For 6 crystals that contain sulfur, the isotopically pure lattice thermal conductivity at 300 K, minimum optical phonon frequency and density were calculated with PBEsol in the unnamed plane-wave code. The values are given below.

| crystal | structure | lattice thermal conductivity at 300 K, single isotopes (W/(m K)) | min. optical phonon at Γ (cm⁻¹) | density (g/cm³) |
|---|---|---|---|---|
| Cd5TeSeS3 | R3m | 3.5 | 22.17 | 5.30 |
| CuInS2 | R3m | 5.0 | 43.45 | 4.86 |
| Cd4SeS3 | Pmm2 | 9.1 | 40.66 | 5.08 |
| CuInS2 | I-42d | 11.6 | 72.39 | 4.85 |
| Zn2GaCuS4 | I-42m | 20.0 | 86.17 | 4.35 |
| Zn4SeS3 | Pmm2 | 20.6 | 67.29 | 4.54 |

The minimum optical phonon frequency and the density tend to move in opposite directions. An exception is CuInS2 (I-42d): its minimum optical phonon frequency is higher than that of Zn4SeS3 (72.39 cm⁻¹ against 67.29 cm⁻¹), yet its density is higher (4.85 g/cm³ against 4.54 g/cm³). Cd5TeSeS3 has the highest density (5.30 g/cm³) and Zn2GaCuS4 the lowest density (4.35 g/cm³).